Computed maximum atomic spin moment and formation energy across crystals that contain lutetium

The table covers 10 crystals that contain lutetium. Each row gives maximum atomic spin moment and formation energy as calculated with PBE, using VASP.

```
crystal	structure	max. spin moment of an atom (μB)	formation energy (eV/atom)
LuMnPb4	P2/m	3.55	0.059
LuFe9Ge2	I4_1/amd	2.26	-0.117
Lu3Mn6Sb2	Im-3m	2.93	-0.124
Lu5Cr2In4	Pbam	3.13	-0.157
Lu4MgNi	F-43m	0.00	-0.222
Lu3Cd8Ni3Pt	Fm-3m	0.00	-0.269
LuAl2Fe3	P-62m	2.04	-0.285
Lu6Co2Sn	Immm	0.00	-0.379
Lu2Fe4Si3Sn	Pma2	1.93	-0.485
LuNiSi3	Cmmm	0.00	-0.656
```

Averaged over the crystals that contain nickel, 3 in all, the maximum atomic spin moment is 0.00 μB. For the rest it is 2.26 μB. Crystals with a larger maximum atomic spin moment mostly have a higher formation energy as well, though not without exception. Lu2Fe4Si3Sn and Lu4MgNi go against this: Lu2Fe4Si3Sn has the larger maximum atomic spin moment (1.93 μB against 0.00 μB), yet its formation energy is lower, -0.485 eV/atom against -0.222 eV/atom.